I ran PBEsol calculations in SIESTA for 12 crystals of space group R-3m that contain antimony, and the table gives their mean nearest-neighbour distances. I did not calculate the mean atomic mass. It comes directly from the chemical formula.

| crystal | mean nearest-neighbour distance (Å) | mean atomic mass (u) |
|---|---|---|
| GeSb2Te2Se2 | 2.916 | 104.18 |
| Mg6Sb3As | 2.744 | 58.60 |
| NaSbSe2 | 2.926 | 75.67 |
| Al2SbCl | 2.838 | 52.79 |
| TlSbS2 | 2.867 | 97.56 |
| NaSbN2 | 2.276 | 43.19 |
| TlSbTe2 | 3.158 | 145.34 |
| Mg4TlSb | 2.865 | 70.56 |
| Mg4GaSb | 2.752 | 48.12 |
| Sb | 2.949 | 121.76 |
| Mg4InSb | 2.865 | 55.63 |
| Mg4AlSb | 2.816 | 40.99 |

Crystals with a larger mean nearest-neighbour distance mostly have a higher mean atomic mass as well. The tendency does not hold for Al2SbCl and Mg6Sb3As. With 2.838 Å against 2.744 Å, Al2SbCl has the larger mean nearest-neighbour distance, but its mean atomic mass, 52.79 u, is lower than that of Mg6Sb3As, 58.60 u. A pair with almost equal mean nearest-neighbour distance is Al2SbCl and TlSbS2, at 2.838 Å and 2.867 Å. Their mean atomic mass differs clearly, at 52.79 u and 97.56 u. Of the crystals in the table, TlSbTe2 has the largest mean nearest-neighbour distance, at 3.158 Å, and NaSbN2 has the smallest mean nearest-neighbour distance, at 2.276 Å. Along Mg4AlSb 2.816 Å, Mg4GaSb 2.752 Å, Mg4InSb 2.865 Å, Mg4TlSb 2.865 Å, where one element moves down its group, the mean nearest-neighbour distance follows no steady trend.